## Distance to the site's neighbours and maximum atomic spin moment of point defects in crystals that contain sulfur

For 9 point defects in crystals that contain sulfur we calculated the distance to the site's neighbours and maximum atomic spin moment with PBEsol, using the unnamed plane-wave code. The results are collected in the table below.

```
crystal    crystal structure                             defect  mean distance to neighbours (Å)  max. spin moment of an atom (μB)
InBiS3                     –  Sn-doped, sheet, cell of 35 atoms                             2.73                             0.155
LiHS                    Ama2         Pb-doped, cell of 48 atoms                             2.89                             0.179
SnS2                   Fd-3m                           6.25% Cu                             2.39                             0.246
Mg2ZnSe2S             Cmc2_1         Sb-doped, cell of 48 atoms                             2.73                             0.264
ZnS                      R3m                              5% Sb                             2.67                             0.267
In2S3                   R-3c         Ag-doped, cell of 40 atoms                             2.57                             0.356
CaSO4                   Cmcm         Ag-doped, cell of 48 atoms                             2.50                             0.430
Cu2ZnSnS4                I-4         Co-doped, cell of 40 atoms                             2.17                             1.122
NaCrS2                  R-3m          P-doped, cell of 28 atoms                             2.33                             2.653
```

The largest distance to the site's neighbours in the table is that of Pb-doped LiHS (2.89 Å), and the smallest is that of Co-doped Cu2ZnSnS4 (2.17 Å). A larger maximum atomic spin moment is, on the whole, accompanied by a smaller distance to the site's neighbours. The comparison of ZnS with 5% Sb with SnS2 with 6.25% Cu runs counter to this trend. Although ZnS with 5% Sb has the larger maximum atomic spin moment of the two (0.267 μB against 0.246 μB), its distance to the site's neighbours is larger (2.67 Å against 2.39 Å).